Notes on volume per atom and shear modulus of crystals that contain barium

Below are the volume per atom and shear modulus for 10 crystals that contain barium. All values are my own calculations, done with PET-OMat-S in UPET.

| crystal | structure | volume per atom (Å³) | shear modulus (GPa) |
|---|---|---|---|
| Ba2LaFeO6 | Fm-3m | 15.34 | 52 |
| Ba2SnPbS4 | P2_1 | 31.58 | 14 |
| BaSrLi2Bi2 | P-3m1 | 31.87 | 19 |
| Ba2ZrHfO6 | P4/mmm | 15.01 | 96 |
| BaZn2Ni | R3m | 23.15 | 16 |
| BaFeAgAs2 | I-4m2 | 23.27 | 20 |
| BaNiIr2 | R3m | 22.96 | 36 |
| Ba2EuSi6 | P-3m1 | 23.99 | 30 |
| BaCd2As2 | P-3m1 | 28.46 | 24 |
| BaEuNi4P4 | C2/m | 17.25 | 29 |

Ba2ZrHfO6 has the highest shear modulus in the table, 96 GPa, and Ba2SnPbS4 has the lowest shear modulus, 14 GPa. As a rule in this table, a higher shear modulus goes together with a smaller volume per atom. BaCd2As2 and BaZn2Ni go against this. BaCd2As2 has the higher shear modulus of the two, 24 GPa compared with 16 GPa, but its volume per atom, 28.46 Å³, is larger than the 23.15 Å³ of BaZn2Ni.